Values of density of states near the Fermi level, surface energy and mean nearest-neighbour distance for films that contain silicon

We calculated the density of states near the Fermi level, surface energy and mean nearest-neighbour distance of 6 films that contain silicon with PBEsol, using VASP, and collected the results in this table.

\begin{tabular}{lrrrrr}
\hline
crystal & crystal structure & film & DOS within 0.2 eV of the Fermi level (states/eV per atom) & surface energy (J/m²) & mean nearest-neighbour distance (Å) \\
\hline
HfSi(100) & Pnma & 10.3 Å & 0.5 & 2.7 & 2.538 \\
RuSi(110) & CsCl type & 8.2 Å & 0.4 & 2.0 & 2.469 \\
FeMoSi2(100) & P2\_1 & 14.0 Å & 0.8 & 3.0 & 2.340 \\
NiSi2(111) & fluorite & 12.5 Å & 0.3 & 1.2 & 2.315 \\
CoNiSi2(001) & P2\_1 & 8.8 Å & 0.5 & 1.5 & 2.290 \\
NiSi(001) & Pnma & 5.5 Å & 0.6 & 2.1 & 2.224 \\
\hline
\end{tabular}

In most cases, the crystals with a higher surface energy also show a higher density of states near the Fermi level. HfSi(100) and NiSi(001) go against the trend. With 2.7 J/m² against 2.1 J/m², HfSi(100) has the higher surface energy, yet its density of states near the Fermi level of 0.5 states/eV per atom is lower than the 0.6 states/eV per atom of NiSi(001).